### Minimum direct gap, ionisation energy and electron affinity of films that contain sulfur: calculated values

Below are the minimum direct gap, ionisation energy and electron affinity of 7 films that contain sulfur, all calculated with HSEsol using the unnamed plane-wave code. The crystal structures used here had been relaxed beforehand with PBE.

| crystal | crystal structure | film | minimum direct gap (eV) | ionisation energy (eV) | electron affinity (eV) |
|---|---|---|---|---|---|
| Zn2Cd3S5(010) | Cm | 8.1 Å | 2.816 | 6.717 | 3.9 |
| ZnS(10-10) | P6_3mc | 16.7 Å | 2.849 | 6.525 | 3.7 |
| ZnHg2SeS2(11-20) | P3m1 | 8.3 Å | 1.726 | 6.242 | 4.5 |
| Li5Ga5Te8S2(11-20) | – | 11 Å, S at the surface | 1.478 | 5.743 | 4.3 |
| Si2SO3(100) | – | 8 Å, S at the surface | 2.504 | 4.997 | 3.4 |
| SnPb4S5(100) | I4/mmm | 8.5 Å | 1.735 | 4.909 | 3.2 |
| PbS(001) | rock salt | 15.0 Å | 1.271 | 4.780 | 3.5 |

Where the minimum direct gap is larger, the ionisation energy is mostly higher too. The tendency does not hold for Si2SO3(100) and ZnHg2SeS2(11-20). With 2.504 eV against 1.726 eV, Si2SO3(100) has the larger minimum direct gap, but its ionisation energy, 4.997 eV, is lower than that of ZnHg2SeS2(11-20), 6.242 eV. The mean ionisation energy is 6.495 eV for the 3 crystals that contain zinc and 5.107 eV for all other crystals in the table.